Maximum atomic spin moment and gap between filled and empty levels of point defects in crystals that contain nitrogen

For 13 point defects in crystals that contain nitrogen I calculated maximum atomic spin moment and gap between filled and empty levels with r2SCAN. The runs were done in GPAW 26.7.0, and the results are in the table.

```json
[
  {"crystal": "B6P5N", "crystal structure": "Cm", "defect": "P vacancy (site 3 of 3), cell of 35 atoms", "max. spin moment of an atom (μB)": 0.095, "gap between filled and empty levels (eV)": 0.0},
  {"crystal": "Hf3Si3N8", "crystal structure": "C2", "defect": "In-doped, cell of 28 atoms", "max. spin moment of an atom (μB)": 0.098, "gap between filled and empty levels (eV)": 0.0},
  {"crystal": "Al3B5N8", "crystal structure": "Cm", "defect": "Ge-doped, cell of 32 atoms", "max. spin moment of an atom (μB)": 0.112, "gap between filled and empty levels (eV)": 0.5},
  {"crystal": "Hf3N4", "crystal structure": "I-43d", "defect": "N interstitial, cell of 29 atoms", "max. spin moment of an atom (μB)": 0.136, "gap between filled and empty levels (eV)": 0.0},
  {"crystal": "Al3P2N", "crystal structure": "P3m1", "defect": "Ge-doped, cell of 24 atoms", "max. spin moment of an atom (μB)": 0.139, "gap between filled and empty levels (eV)": 0.3},
  {"crystal": "Si5SnN8", "crystal structure": "Pm", "defect": "O-doped, cell of 28 atoms", "max. spin moment of an atom (μB)": 0.158, "gap between filled and empty levels (eV)": 0.4},
  {"crystal": "AlN", "crystal structure": "wurtzite", "defect": "Sn-doped, cell of 48 atoms", "max. spin moment of an atom (μB)": 0.161, "gap between filled and empty levels (eV)": 0.3},
  {"crystal": "KH2N", "crystal structure": "P2_1/m", "defect": "N interstitial, cell of 33 atoms", "max. spin moment of an atom (μB)": 0.179, "gap between filled and empty levels (eV)": 1.8},
  {"crystal": "Si5GeN8", "crystal structure": "I-4", "defect": "N vacancy (next to 1 Ge and 2 Si), cell of 27 atoms", "max. spin moment of an atom (μB)": 0.183, "gap between filled and empty levels (eV)": 0.8},
  {"crystal": "MgSiN2", "crystal structure": "I-42d", "defect": "Sb-doped, cell of 40 atoms", "max. spin moment of an atom (μB)": 0.240, "gap between filled and empty levels (eV)": 0.2},
  {"crystal": "Si3N4", "crystal structure": "I-43d", "defect": "C-doped, cell of 28 atoms", "max. spin moment of an atom (μB)": 0.246, "gap between filled and empty levels (eV)": 1.7},
  {"crystal": "SiGe2Sn3N8", "crystal structure": "Pm", "defect": "16.7% V", "max. spin moment of an atom (μB)": 0.937, "gap between filled and empty levels (eV)": 0.2},
  {"crystal": "Hf2SN2", "crystal structure": "P-3m1", "defect": "V-doped, cell of 30 atoms", "max. spin moment of an atom (μB)": 1.024, "gap between filled and empty levels (eV)": 0.0}
]
```

3 of the crystals contain hafnium. Their mean gap between filled and empty levels is 0.0 eV, compared with 0.6 eV for the rest. Maximum atomic spin moment and gap between filled and empty levels show no clear relation in this table.